Calculated volume per atom and formation energy of crystals that contain copper

Below are 15 crystals that contain copper with their volume per atom and formation energy, each calculated with SevenNet-0 using SevenNet.

| crystal | structure | volume per atom (Å³) | formation energy (eV/atom) |
|---|---|---|---|
| LaCuO2 | R-3m | 18.3 | −2.37 |
| ScAlCu2O4 | P312 | 11.6 | −2.23 |
| Ca3CdCu2O6 | P2/m | 12.9 | −1.77 |
| K2CuPbI6 | Fm-3m | 42.8 | −0.89 |
| Cu2SeSO8 | Amm2 | 12.1 | −0.81 |
| Al4Ni3Cu | P4/mmm | 12.4 | −0.57 |
| AlCuPd2 | Pmmm | 14.1 | −0.55 |
| AlCu | C2/m | 14.0 | −0.23 |
| Ta2CuIr | I4/mmm | 15.6 | −0.19 |
| AlIn3Ni2Cu2 | I4mm | 15.5 | −0.13 |
| Nb4Co7Cu | P2/m | 12.9 | −0.12 |
| Th2Cu | I4/mcm | 25.6 | −0.10 |
| ZnCu | Pmma | 13.0 | −0.09 |
| NiCu4AgSn2 | Pm | 14.9 | −0.01 |
| Mn3Cu3Sb2As | P3m1 | 18.2 | 0.09 |

In this table, K2CuPbI6 has the largest volume per atom, at 42.8 Å³, and ScAlCu2O4 the smallest, at 11.6 Å³. Across the table, the formation energy does not follow the volume per atom in any obvious way.